Volume per atom, density of states near the Fermi level and Debye temperature of crystals of two elements

The table contains 17 crystals of two elements. For each crystal it shows the volume per atom, density of states near the Fermi level and Debye temperature, calculated with LDA in SIESTA. With LDA, calculated volumes tend to be slightly too small. As a result, the densities come out slightly too high.

| crystal | volume per atom (Å³) | DOS within 0.2 eV of the Fermi level (states/eV per atom) | elastic Debye temperature (K) |
|---|---|---|---|
| InAs (rock salt) | 22.4 | 0.6 | 249.4 |
| NaAu2 (cubic Laves) | 19.5 | 0.2 | 214.5 |
| TiAs (rock salt) | 16.6 | 0.7 | 437.8 |
| ZnAu3 (Cu3Au type) | 16.0 | 0.3 | 172.5 |
| AlAg (R-3m) | 15.8 | 0.3 | 288.3 |
| HfCu (CsCl type) | 15.6 | 1.3 | 228.1 |
| NiSn (CsCl type) | 15.2 | 0.5 | 149.2 |
| IrSi2 (fluorite) | 15.0 | 0.3 | 225.4 |
| PdPt3 (Cu3Au type) | 14.6 | 1.7 | 270.8 |
| InNi (CsCl type) | 14.5 | 0.4 | 323.1 |
| HfN (wurtzite) | 14.1 | 0.7 | 255.7 |
| PdIr3 (Cu3Au type) | 13.9 | 1.5 | 386.2 |
| NiSi2 (fluorite) | 12.9 | 0.3 | 476.2 |
| Ni3Sn (Cu3Au type) | 12.2 | 0.7 | 446.9 |
| NiRu (P4/mmm) | 11.6 | 1.3 | 513.5 |
| TiN (rock salt) | 9.2 | 0.4 | 977.0 |
| VN (rock salt) | 8.3 | 0.8 | 870.5 |

Of all crystals in the table, TiN has the highest Debye temperature and NiSn the lowest. When the crystals are compared by volume per atom, those with a larger volume per atom mostly have a lower Debye temperature. InAs and NiSn do not follow this tendency. InAs has the larger volume per atom (22.4 Å³ against 15.2 Å³), but its Debye temperature is higher (249.4 K against 149.2 K). If we take the 3 crystals that contain nitrogen, their average Debye temperature is 701.1 K. The remaining crystals average 313.0 K.